Films with (110) faces that contain oxygen compared by electron affinity, band gap and ionisation energy

This table gives calculated electron affinity, band gap and ionisation energy of 10 films with (110) faces that contain oxygen. The calculations were done with PBE in CP2K. Structure relaxation had been done beforehand with PBEsol.

| crystal | crystal structure | film | electron affinity (eV) | band gap (eV) | ionisation energy (eV) |
|---|---|---|---|---|---|
| MgO(110) | – | 10 Å, Mg at the surface | 2.73 | 2.032 | 4.76 |
| Mg4ZnO5(110) | C2/m | 8.5 Å | 3.33 | 1.609 | 4.94 |
| ZrHfO4(110) | I4_1/a | 5.4 Å | 2.38 | 2.926 | 5.31 |
| Ta2O5(110) | Cmmm | 7.4 Å | 3.85 | 2.760 | 6.61 |
| NbGaO4(110) | C2/m | 10.8 Å | 3.89 | 3.363 | 7.25 |
| In2Si2O7(110) | C2/m | 5.2 Å | 5.08 | 2.172 | 7.25 |
| CaV2O6(110) | C2/m | 13.7 Å | 4.78 | 2.555 | 7.34 |
| Zn2SiO4(110) | I-42d | 9.9 Å | 5.45 | 2.264 | 7.71 |
| NbBO4(110) | I4_1/amd | 6.6 Å | 5.21 | 2.701 | 7.91 |
| GeSnO4(110) | I4_1md | 4.6 Å | 6.21 | 1.999 | 8.21 |

NbGaO4(110) has the largest band gap in the table (3.363 eV), and Mg4ZnO5(110) has the smallest band gap (1.609 eV). No consistent trend connects the electron affinities to the band gaps in this set. The band gap hardly separates MgO(110) (2.032 eV) from GeSnO4(110) (1.999 eV), while the electron affinity does, with 2.73 eV against 6.21 eV.